Results for crystals that contain copper: formation energy, density and mean nearest-neighbour distance

The following table contains calculated values of the formation energy, density and mean nearest-neighbour distance for 7 crystals that contain copper. The calculations were performed in VASP 6.6.1 with PBEsol.

| crystal | formation energy (eV/atom) | density (g/cm³) | mean nearest-neighbour distance (Å) |
|---|---|---|---|
| NiCu2Rh2 (Immm) | 0.07 | 10.69 | 2.480 |
| InCuPd2 (P3m1) | 0.06 | 10.27 | 2.665 |
| TaAlCu (Cmmm) | -0.11 | 10.21 | 2.735 |
| TiAl3CuPt (Amm2) | -0.56 | 7.47 | 2.672 |
| Y4In3Cu (Im-3m) | -0.43 | 6.48 | 3.167 |
| Ca3Cu3SbAsP (P-6) | -0.68 | 5.26 | 2.696 |
| Na2CuPbBr6 (Fm-3m) | -0.95 | 4.28 | 2.811 |

The data indicate that formation energy and density tend to increase together. A higher formation energy is mostly accompanied by a higher density. One exception is Y4In3Cu, compared with TiAl3CuPt. Although the formation energy of Y4In3Cu is higher (-0.43 eV/atom against -0.56 eV/atom), its density (6.48 g/cm³) is lower than that of TiAl3CuPt (7.47 g/cm³). The highest formation energy in the table belongs to NiCu2Rh2 (0.07 eV/atom). The lowest belongs to Na2CuPbBr6 (-0.95 eV/atom).